Computed density of states near the Fermi level, change in volume per atom, substitution energy and distance to the site's neighbours for selenium-doped crystals

The table below lists the density of states near the Fermi level, change in volume per atom, substitution energy and distance to the site's neighbours of 11 selenium-doped crystals, as calculated with r2SCAN in the unnamed plane-wave code.

\begin{tabular}{lrrrrrr}
\hline
crystal & crystal structure & defect & DOS within 0.4 eV of the Fermi level (states/eV per atom) & change in volume (\%) & substitution energy (eV) & mean distance to neighbours (Å) \\
\hline
BaRuO3 & R-3m & Se-doped, cell of 30 atoms & 0.6 & 6.1 & 3.9 & 2.390 \\
Ta6C2N & P312 & Se-doped, cell of 27 atoms & 0.3 & 4.3 & 4.4 & 2.406 \\
Al2PN & C222 & Se-doped, +0.8\% biaxial strain in the (110) plane, cell of 32 atoms & 0.1 & 0.2 & -0.4 & 2.421 \\
V5S4 & I4/m & Se-doped, cell of 27 atoms & 0.6 & 1.1 & 0.8 & 2.497 \\
MgPt5P & P4/mmm & Se-doped, cell of 28 atoms & 0.4 & 1.5 & 2.1 & 2.512 \\
Hf3TiC2N2 & P4mm & Se-doped, cell of 32 atoms & 0.2 & 4.0 & 2.8 & 2.513 \\
Pt3Te4 & R-3m & Se-doped, cell of 28 atoms & 0.3 & -0.8 & 0.1 & 2.589 \\
BaZn2P2 & I4/mmm & Se-doped, cell of 25 atoms & 0.1 & 1.1 & -0.3 & 2.650 \\
HfP & P6\_3/mmc & Se-doped, cell of 32 atoms & 0.3 & 0.8 & 1.0 & 2.676 \\
In2SbP & R3m & Se-doped, cell of 28 atoms & 0.1 & -0.3 & -0.5 & 2.757 \\
AuSnSb & P2\_13 & Se-doped, cell of 24 atoms & 0.3 & -0.6 & -0.4 & 2.761 \\
\hline
\end{tabular}

Of the crystals in the table, Se-doped AuSnSb had the largest distance to the site's neighbours, at 2.761 Å, and Se-doped BaRuO3 the smallest, at 2.390 Å. The distance to the site's neighbours and the change in volume per atom generally moved in opposite directions: a larger distance to the site's neighbours mostly went with a smaller change in volume per atom.

One exception was Se-doped Hf3TiC2N2, whose distance to the site's neighbours of 2.513 Å was larger than the 2.421 Å of Se-doped Al2PN, while its change in volume per atom, 4.0 %, was larger than that of Se-doped Al2PN, 0.2 %. A further exception was Se-doped HfP: its distance to the site's neighbours of 2.676 Å was larger than that of Se-doped Pt3Te4 (2.589 Å), yet its change in volume per atom (0.8 %) was larger than the -0.8 % found for Se-doped Pt3Te4. The 3 crystals that contain nitrogen had a mean distance to the site's neighbours of 2.447 Å, compared with 2.604 Å for the others. All defects were treated as neutral, and their energies referred to atoms exchanged with the pure elements.